The elastic constant C11 and density of states near the Fermi level given here for 18 crystals that contain tungsten come from LDA calculations in VASP.

```
crystal    structure  C11 (GPa)  DOS within 0.2 eV of the Fermi level (states/eV per atom)
WAs           I4_1md        346                                                      0.621
HfCrW2N2        P4mm        558                                                      0.351
TiWO4          I-4m2        717                                                      0.290
Al3W2         I4/mmm        203                                                      0.466
NbNiWMo        F-43m        280                                                      1.222
NiW           P4/mmm        542                                                      0.882
TiTaW2Mo4     P4/mmm        420                                                      0.560
NiW2        fluorite        314                                                      1.216
AlNiWMo        F-43m        291                                                      0.832
WMo3N4         P-6m2        678                                                      0.350
TiNiWMo        F-43m        313                                                      1.222
Ta2WN3           R32        690                                                      0.344
NbW2CN2        P-6m2        726                                                      0.286
RhW          WC type        466                                                      0.816
WC           WC type        754                                                      0.148
AlNi2W       Heusler        270                                                      0.634
CrWMo2N4       P-3m1        688                                                      0.470
WN           WC type        712                                                      0.481
```

Elastic constant C11 and density of states near the Fermi level tend to run opposite ways: a higher elastic constant C11 mostly means a lower density of states near the Fermi level. NiW and Al3W2 run against the tendency. NiW has the higher elastic constant C11, 542 GPa against 203 GPa, yet the higher density of states near the Fermi level, 0.882 states/eV per atom against 0.466 states/eV per atom. Averaged over the 3 crystals that contain aluminium, the elastic constant C11 is 255 GPa. Over the others it is 547 GPa.